Computed ionisation energy and mean nearest-neighbour distance for films that contain bismuth

The table below lists ionisation energy and mean nearest-neighbour distance for 6 films that contain bismuth, calculated with LDA in SIESTA 5.4.2.

```
crystal,crystal structure,film,ionisation energy (eV),mean nearest-neighbour distance (Å)
Na3Bi(0001),P6_3/mmc,14.4 Å,2.6,3.09
Na2LiBi(10-10),–,"9 Å, Li at the surface",3.3,2.85
GaInBiSb(11-20),R3m,9.1 Å,4.4,2.72
Bi2SeO2(101),I4/mmm,7.5 Å,4.8,2.34
NaBiF4(11-20),R-3m,8.0 Å,6.5,2.24
LiBiO3(11-20),R-3c,5.4 Å,7.1,2.02
```

Mean nearest-neighbour distance and ionisation energy put the crystals in exactly opposite orders. The largest mean nearest-neighbour distance in the table belongs to Na3Bi(0001) (3.09 Å), the smallest to LiBiO3(11-20) (2.02 Å).